We report the lattice parameter a and lattice parameter b of 6 crystals of space group P2/m that contain nitrogen. The values were obtained from SCAN calculations in VASP.

```
crystal    a (Å)  b (Å)
HfTaNb2N4  5.403   3.13
ScAl2InN4  5.249   3.06
ZrMo3N4    4.992   2.92
HfMo3N4    4.963   2.91
NbMo3N4    4.956   2.88
TiMo3N4    4.916   2.85
```

Of all crystals listed, HfTaNb2N4 has the largest lattice parameter a (5.403 Å), while TiMo3N4 has the smallest lattice parameter a (4.916 Å). Ranking the crystals by lattice parameter a gives the same sequence as ranking them by lattice parameter b. The lattice parameter a does not change in one direction along the series TiMo3N4 4.916 Å, ZrMo3N4 4.992 Å, HfMo3N4 4.963 Å, in which a single element moves down its group.